# The work function and density of states near the Fermi level of films with (010) faces

The table below lists the work function and density of states near the Fermi level of 11 films with (010) faces, which I calculated with PBE+rVV10L in VASP. These values rest on structures that had already been relaxed, using PBEsol rather than the present method.

| crystal | crystal structure | film | work function (eV) | DOS within 0.2 eV of the Fermi level (states/eV per atom) |
|---|---|---|---|---|
| TiPtSi2(010) | Pmn2_1 | 5.5 Å | 4.2 | 0.804 |
| TiSi(010) | Cmmm | 12.4 Å | 3.7 | 0.678 |
| Ti3MoCN(010) | Imm2 | 6.3 Å | 3.6 | 0.644 |
| TiPdSi2(010) | Pmn2_1 | 11.4 Å | 4.7 | 0.582 |
| FeNiB2(010) | – | 7 Å, Fe at the surface | 4.8 | 0.550 |
| VWSi4(010) | Cmmm | 15.6 Å | 4.4 | 0.535 |
| NiPtGe2(010) | P2_1/m | 3.6 Å | 4.9 | 0.499 |
| NiPtSi2(010) | Pmc2_1 | 17.4 Å | 4.7 | 0.423 |
| Fe3Ni5Pd2B10(010) | – | 7 Å, Pd at the surface | 4.9 | 0.421 |
| Pd2SiGe(010) | Pmc2_1 | 18.5 Å | 4.4 | 0.388 |
| PtSi(010) | Pnma | 7.2 Å | 4.9 | 0.375 |

Of the crystals in the table, TiPtSi2(010) has the highest density of states near the Fermi level (0.804 states/eV per atom) and PtSi(010) the lowest (0.375 states/eV per atom). Where the work function is larger, the density of states near the Fermi level is mostly lower. Compare FeNiB2(010) and Pd2SiGe(010). The work function is 4.8 eV for FeNiB2(010) and 4.4 eV for Pd2SiGe(010), the density of states near the Fermi level 0.550 states/eV per atom and 0.388 states/eV per atom. Here the crystal with the larger work function has the higher density of states near the Fermi level, contrary to the trend. If I average the density of states near the Fermi level over the 4 crystals that contain titanium, I get 0.677 states/eV per atom. For the rest the mean is 0.456 states/eV per atom.